# Table of net spin moment per atom and surface energy for films with (100) faces

I used VASP 6.6.1 with PBE to calculate the net spin moment per atom and surface energy of 8 films with (100) faces, and the table lists the results.

| crystal | crystal structure | film | net moment per atom (μB) | surface energy (J/m²) |
|---|---|---|---|---|
| SrCo2SeC(100) | I4mm | 3.6 Å | 0.00 | 0.822 |
| VO2(100) | rutile | 11.5 Å | 0.33 | 0.454 |
| NiPd(100) | Pmmn | 5.4 Å | 0.56 | 1.764 |
| PrClO(100) | P4/nmm | 4.0 Å | 0.67 | 0.254 |
| FeNi3(100) | Pmmn | 6.1 Å | 1.21 | 1.974 |
| Co6Pd(100) | C2/m | 12.6 Å | 1.53 | 2.098 |
| GdCuAs2(100) | P4/nmm | 3.9 Å | 1.72 | 0.920 |
| Fe3C(100) | Pnma | 5.0 Å | 1.74 | 2.798 |

Among these crystals, the surface energy reaches its maximum of 2.798 J/m² for Fe3C(100) and its minimum of 0.254 J/m² for PrClO(100). As a tendency, the net spin moment per atom and the surface energy rise together: the crystals whose net spin moment per atom is larger are mostly those whose surface energy is higher. The tendency does not hold for PrClO(100) and SrCo2SeC(100). The net spin moment per atom is 0.67 μB for PrClO(100) and 0.00 μB for SrCo2SeC(100), so it is larger for PrClO(100), whereas the surface energy of PrClO(100) (0.254 J/m²) is lower than that of SrCo2SeC(100) (0.822 J/m²). GdCuAs2(100) and Fe3C(100) are almost alike in net spin moment per atom, at 1.72 μB and 1.74 μB, while their surface energy differs clearly, being 0.920 J/m² for GdCuAs2(100) and 2.798 J/m² for Fe3C(100).